## Films that contain copper: density of states near the Fermi level and mean nearest-neighbour distance

None of the numbers in this table were measured. They are the density of states near the Fermi level and mean nearest-neighbour distance of 15 films that contain copper, computed with r2SCAN in the unnamed code.

```
crystal	crystal structure	film	DOS within 0.2 eV of the Fermi level (states/eV per atom)	mean nearest-neighbour distance (Å)
CuAg2Sn(100)	Pmn2_1	9.2 Å	0.229	2.76
Cu7Ag2(110)	–	11 Å, Ag at the surface	0.284	2.51
CuAu(11-20)	WC type	7.1 Å	0.313	2.55
MgAl2Cu2(010)	–	9 Å, Mg at the surface	0.389	2.55
SrCu2Sb2(100)	P4/nmm	9.0 Å	0.420	2.72
Al2Ni3Cu3Sn(110)	–	12 Å, Sn at the surface	0.480	2.44
Cu3Sn(0001)	P6_3/mmc	4.3 Å	0.501	2.58
Al4CuPt(11-20)	R-3m	4.1 Å	0.539	2.43
NiCuAgSn(110)	F-43m	4.4 Å	0.577	2.58
CuO(101)	P4_2/mmc	10.2 Å	0.578	1.87
CoCuSn4(101)	P4/mmm	3.6 Å	0.618	2.69
LaInCu2(110)	–	7 Å, In at the surface	0.624	2.74
CuPd(10-10)	–	9 Å, Cu at the surface	0.646	2.53
ScHfCu2(110)	P4/mmm	9.0 Å	0.753	2.63
CoCuGe2(100)	Pmn2_1	3.5 Å	0.862	2.34
```

No crystal here exceeds CuAg2Sn(100) in mean nearest-neighbour distance, which reaches 2.76 Å, and none falls below CuO(101), at 1.87 Å. There is no evident pattern connecting the mean nearest-neighbour distance with the density of states near the Fermi level among these crystals. Compare CuAu(11-20) and NiCuAgSn(110). Their mean nearest-neighbour distance hardly differs, at 2.55 Å and 2.58 Å, while their density of states near the Fermi level is clearly apart, at 0.313 states/eV per atom and 0.577 states/eV per atom.